Point defects in crystals that contain germanium: defect formation energy and density of states near the Fermi level

Here we compare 14 point defects in crystals that contain germanium by their defect formation energy and density of states near the Fermi level. Every value comes from a PBEsol calculation in CP2K 2026.2.

<table>
<tr><th>crystal</th><th>crystal structure</th><th>defect</th><th>defect formation energy (eV)</th><th>DOS within 0.4 eV of the Fermi level (states/eV per atom)</th></tr>
<tr><td>Ti5Ge3</td><td>P6_3/mcm</td><td>O interstitial, cell of 33 atoms</td><td>-5.71</td><td>0.67</td></tr>
<tr><td>Si2Ge3C</td><td>P3m1</td><td>Ge-on-C antisite, cell of 54 atoms</td><td>-2.48</td><td>0.14</td></tr>
<tr><td>Si2GeC</td><td>P3m1</td><td>Si vacancy (4-fold site), cell of 35 atoms</td><td>-1.63</td><td>0.17</td></tr>
<tr><td>Ti3Co3SiGe2</td><td>P-6</td><td>Si-on-Ge antisite (next to 6 Co and 3 Ti), cell of 27 atoms</td><td>-0.84</td><td>0.74</td></tr>
<tr><td>ScTaGe2Te2</td><td>P4mm</td><td>Te-on-Ge antisite, cell of 24 atoms</td><td>0.84</td><td>0.33</td></tr>
<tr><td>Si3GeC2</td><td>C222</td><td>Ge-on-Si antisite (next to 3 C and 1 Ge), cell of 24 atoms</td><td>0.86</td><td>0.11</td></tr>
<tr><td>HfGe2</td><td>Cmcm</td><td>H interstitial, cell of 31 atoms</td><td>1.06</td><td>0.31</td></tr>
<tr><td>Co3NiSi3Ge</td><td>R3</td><td>Si vacancy, cell of 31 atoms</td><td>1.38</td><td>0.38</td></tr>
<tr><td>Hf2SiGeTe2</td><td>P-4m2</td><td>Si-on-Te antisite, cell of 24 atoms</td><td>1.72</td><td>0.24</td></tr>
<tr><td>TiSiGeC</td><td>P3m1</td><td>Si vacancy, cell of 35 atoms</td><td>1.92</td><td>0.23</td></tr>
<tr><td>WSiGe</td><td>I4mm</td><td>Ge vacancy, cell of 26 atoms</td><td>2.03</td><td>0.34</td></tr>
<tr><td>Ti3NbSi3Ge</td><td>Pm</td><td>Si vacancy (site 2 of 3), cell of 31 atoms</td><td>2.39</td><td>0.66</td></tr>
<tr><td>Ca2Ge2Sn</td><td>P4/mbm</td><td>Ca vacancy, cell of 29 atoms</td><td>3.13</td><td>0.48</td></tr>
<tr><td>Hf2Ge</td><td>I4/mcm</td><td>Hf vacancy, cell of 23 atoms</td><td>4.16</td><td>0.64</td></tr>
</table>

The density of states near the Fermi level ranges from 0.11 states/eV per atom for the Ge-on-Si antisite in Si3GeC2 up to 0.74 states/eV per atom for the Si-on-Ge antisite in Ti3Co3SiGe2. Knowing the density of states near the Fermi level of a crystal here tells us little about its defect formation energy. The mean density of states near the Fermi level reaches 0.16 states/eV per atom in the 4 crystals that contain carbon and 0.48 states/eV per atom in the remaining crystals. Similar densities of states near the Fermi level do not guarantee similar defect formation energies. The O interstitial in Ti5Ge3 has 0.67 states/eV per atom and -5.71 eV, while the Si vacancy in Ti3NbSi3Ge has 0.66 states/eV per atom and 2.39 eV.

The defects carry no charge. Their energies treat atoms as exchanged with the pure elements.